# Table: maximum shift of a host atom and gap between filled and empty levels for point defects in crystals that contain tellurium

Here I collect 8 point defects in crystals that contain tellurium together with their maximum shift of a host atom and gap between filled and empty levels. All values come from my own PBEsol calculations in VASP 6.6.1.

| crystal | crystal structure | defect | max. shift of a host atom (Å) | gap between filled and empty levels (eV) |
|---|---|---|---|---|
| AlGaAg2Te4 | I-4 | Al interstitial, cell of 33 atoms | 2.301 | 0.00 |
| Hg6Te3Se2S | P3m1 | Hg-on-Se antisite (site 2 of 2), cell of 36 atoms | 0.466 | 0.00 |
| AlInHgTe4 | I-4 | Al-on-In antisite, cell of 35 atoms | 0.162 | 1.00 |
| Cd5Te3Se2 | Cm | Cd-on-Te antisite (site 3 of 3), cell of 30 atoms | 0.982 | 0.37 |
| Zn4Te2SeS | P-42m | Te-on-S antisite, cell of 32 atoms | 0.237 | 1.01 |
| AlInTeC | R3m | C vacancy, cell of 27 atoms | 0.731 | 0.00 |
| Mg2ZnCdTe4 | Cm | Mg-on-Cd antisite, cell of 32 atoms | 0.027 | 1.41 |
| Cd2HgTeS2 | P3m1 | Cd vacancy (next to 1 S and 3 Te), cell of 23 atoms | 0.393 | 0.00 |

On the whole, crystals with a larger maximum shift of a host atom have a smaller gap between filled and empty levels, though the rule is not strict. Not every pair fits. For the Cd-on-Te antisite in Cd5Te3Se2 and the Cd vacancy in Cd2HgTeS2 the maximum shift of a host atom is 0.982 Å and 0.393 Å, the gap between filled and empty levels 0.37 eV and 0.00 eV, so the Cd-on-Te antisite in Cd5Te3Se2 has the larger gap between filled and empty levels in spite of its larger maximum shift of a host atom.